We compute the band gaps of 10 crystals that contain sodium with PBE, using GPAW, and collect the results in the table below. The crystal structures come from a prior relaxation with PBEsol. The mean atomic mass column reflects the composition only and is not a result of the calculations.

| crystal | mean atomic mass (u) | band gap (eV) |
|---|---|---|
| NaPt2S3 (R-3m) | 84.9 | 1.06 |
| NaCuB2Te4 (I422) | 77.3 | 0.00 |
| Na5InS4 (P2_1/m) | 35.8 | 2.09 |
| KNaSe (half-Heusler) | 47.0 | 2.14 |
| NaLaTiSnO6 (P4/mmm) | 42.4 | 2.00 |
| NaGaSi2O6 (C2/c) | 24.5 | 4.35 |
| NaCrS2 (R-3m) | 34.8 | 1.01 |
| NaLaCu10 (P6/mmm) | 66.4 | 0.00 |
| NaPN2 (I-42d) | 20.5 | 4.72 |
| Na6ICl5 (Cmmm) | 36.8 | 4.61 |

The band gap and the mean atomic mass run in opposite directions: where the band gap is larger, the mean atomic mass is usually lower. One exception is KNaSe: its band gap is larger than that of NaCrS2 (2.14 eV against 1.01 eV), yet its mean atomic mass is higher (47.0 u against 34.8 u).